## Calculation of volume per atom, density and Drude plasma energy for crystals of two elements

For 10 crystals of two elements, the volume per atom, density and Drude plasma energy were calculated with PBEsol using Quantum ESPRESSO, and the values are given below. The mean atomic mass in the table is not a result of the calculations but follows from the formula.

```
crystal     structure  mean atomic mass (u)  volume per atom (Å³)  density (g/cm³)  Drude plasma energy (eV)
AlNi3      Cu3Au type                  50.8                  10.9            7.733                       4.4
TaMo3           Fm-3m                 117.2                  15.8           12.303                       7.4
Ga2Pt    antifluorite                 111.5                  17.3           10.708                       8.3
ZrGa3          I4/mmm                  75.1                  16.8            7.424                       5.1
AlPt         I4_1/amd                 111.0                  14.4           12.847                       6.0
Al3Ru2         I4/mmm                  56.6                  13.5            6.989                       4.3
Nb3Fe           Fm-3m                  83.6                  15.4            9.003                       5.1
AgMo             Pmma                 101.9                  15.8           10.717                       5.3
NiMo3      Cu3Au type                  86.6                  14.0           10.275                       7.7
Al2Ni          P2_1/m                  37.6                  13.3            4.691                       4.8
```

Crystals with a higher mean atomic mass tend to have a higher Drude plasma energy as well. Against the trend, a higher mean atomic mass is found for AlPt than for NiMo3 (111.0 u and 86.6 u), whereas the Drude plasma energy of AlPt is lower: 6.0 eV, compared with 7.7 eV. A mean Drude plasma energy of 4.9 eV is found for the 4 crystals that contain aluminium, compared with 6.5 eV for the rest.